### Table of mean nearest-neighbour distance, minimum optical phonon frequency, density and Debye temperature for crystals of space group C2/m

Using UPET with PET-OMat-S, we calculated the mean nearest-neighbour distance, minimum optical phonon frequency, density and Debye temperature for 8 crystals of space group C2/m. The table shows what came out.

```
crystal     mean nearest-neighbour distance (Å)  min. optical phonon at Γ (cm⁻¹)  density (g/cm³)  elastic Debye temperature (K)
Pb2SeS                                     3.04                               20            7.647                            194
Sn6Te3Se2S                                 3.03                              −47            5.986                            196
In2Ni3Sn2                                  2.62                               82            8.386                            276
MnCo3                                      2.47                              129            8.814                            512
Si                                         2.35                              105            2.196                            578
TiNb4N5                                    2.16                               54            7.535                            600
TiNb4CN4                                   2.15                              102            7.432                            624
La4C2N5                                    1.92                               88            6.735                            442
```

Crystals with a higher Debye temperature mostly have a smaller mean nearest-neighbour distance. The tendency does not hold everywhere. Compare Si and La4C2N5: the Debye temperature is 578 K for Si and 442 K for La4C2N5, while the mean nearest-neighbour distance is 2.35 Å for Si and 1.92 Å for La4C2N5, so the mean nearest-neighbour distance of Si is larger.

The highest Debye temperature belongs to TiNb4CN4 (624 K). The lowest Debye temperature belongs to Pb2SeS (194 K). Taking only the 3 crystals that contain nitrogen, we get a mean Debye temperature of 555 K. The other crystals give 351 K. When a phonon frequency in this table has a minus sign, it is an imaginary frequency. That is a sign that the structure, as given, is not stable.